### Density and volume per atom of crystals of space group R32 that contain oxygen

MACE calculations with MACE-MPA-0+D3(BJ) give the density and volume per atom of the 11 crystals of space group R32 that contain oxygen listed here. The mean atomic mass is not a calculated result but follows from the formula.

| crystal | density (g/cm³) | volume per atom (Å³) | mean atomic mass (u) |
|---|---|---|---|
| Y2TiPbO6 | 5.94 | 14.8 | 53 |
| Y2TiSnO6 | 5.03 | 14.5 | 44 |
| Y2TiGeO6 | 4.67 | 14.0 | 39 |
| LuInO3 | 8.46 | 13.3 | 68 |
| BaSc2HfO6 | 6.31 | 13.2 | 50 |
| CrBiO3 | 7.79 | 13.2 | 62 |
| Mg3Zn3SeO5 | 4.52 | 13.1 | 36 |
| ScInO3 | 5.56 | 12.4 | 42 |
| CdSiO3 | 6.09 | 10.3 | 38 |
| MgZrAl2O6 | 4.65 | 9.5 | 27 |
| MgSiO3 | 3.82 | 8.7 | 20 |

A higher mean atomic mass tends to go with a larger volume per atom. The trend does not hold for CrBiO3 and Y2TiSnO6: with a higher mean atomic mass (62 u against 44 u), CrBiO3 has a smaller volume per atom (13.2 Å³ against 14.5 Å³). The trend also fails for BaSc2HfO6 versus Y2TiGeO6, where the higher mean atomic mass of BaSc2HfO6 (50 u vs. 39 u) is accompanied by a smaller volume per atom (13.2 Å³ vs. 14.0 Å³).